# Density and volume per atom calculated for crystals of two elements

Using GPAW, the density and volume per atom of the 8 crystals of two elements collected in this table were computed with PBEsol+D4. Mean atomic masses were obtained from the formulas and are not outputs of the calculations.

```
crystal     structure  density (g/cm³)  mean atomic mass (u)  volume per atom (Å³)
Na2S     antifluorite             1.91                 26.01                 22.64
KCl         rock salt             2.09                 37.27                 29.61
LiCl        rock salt             2.21                 21.20                 15.92
Ti3Sn           Fm-3m             6.41                 65.58                 16.98
Ti3Pt           Pm-3n             9.20                 84.67                 15.29
InAg3      Cu3Au type            10.55                109.61                 17.25
Co3W       Cu3Au type            13.54                 90.16                 11.06
CuAu           P4/mmm            15.29                130.26                 14.15
```

Crystals with a higher density tend to have a smaller volume per atom. An exception is InAg3: its density (10.55 g/cm³) is higher than that of LiCl (2.21 g/cm³), yet its volume per atom, 17.25 Å³, is larger than that of LiCl (15.92 Å³). Because density equals the mean atomic mass divided by the volume per atom, InAg3 can be denser than LiCl while having the larger volume per atom. Its atoms weigh 109.61 u on average against 21.20 u, and this accounts for the difference. With 29.61 Å³, KCl shows the largest volume per atom in the table, while the smallest volume per atom, 11.06 Å³, belongs to Co3W.